Calculated densities of crystals that contain magnesium

Calculated values of densities follow for 9 crystals that contain magnesium. Method: PBE. Program: VASP 6.6.1. Unlike the other columns, mean atomic mass follows from the formula alone.

| crystal | structure | density (g/cm³) | mean atomic mass (u) |
|---|---|---|---|
| MgCd5Se6 | P-3m1 | 6.307 | 88.35 |
| MgCdSe2 | R-3m | 5.473 | 73.66 |
| Mg2CdSe3 | P6_3mc | 3.950 | 66.32 |
| Mg2I | Pnnm | 2.818 | 58.50 |
| Y2MgC2 | P-3m1 | 4.579 | 45.23 |
| Mg2ZnS3 | P-4m2 | 2.636 | 35.03 |
| LiMg3Cl6 | P-31m | 2.022 | 29.26 |
| Mg4O | Pm-3m | 2.185 | 22.64 |
| MgB2 | I4/mmm | 2.394 | 15.31 |

MgCd5Se6 has the highest density in the table, at 6.307 g/cm³, and LiMg3Cl6 the lowest, at 2.022 g/cm³. A higher mean atomic mass tends to go with a higher density, though not in every case. One exception: LiMg3Cl6 has a higher mean atomic mass than MgB2, 29.26 u against 15.31 u, but a lower density, 2.022 g/cm³ against 2.394 g/cm³. Volume per atom explains it. For LiMg3Cl6 it is 24.02 Å³, for MgB2 only 10.62 Å³. Since density is mean atomic mass divided by this volume, LiMg3Cl6 ends up less dense even with its heavier atoms. Among the crystals, the 3 that contain selenium average 5.243 g/cm³ in density. The others average 2.772 g/cm³.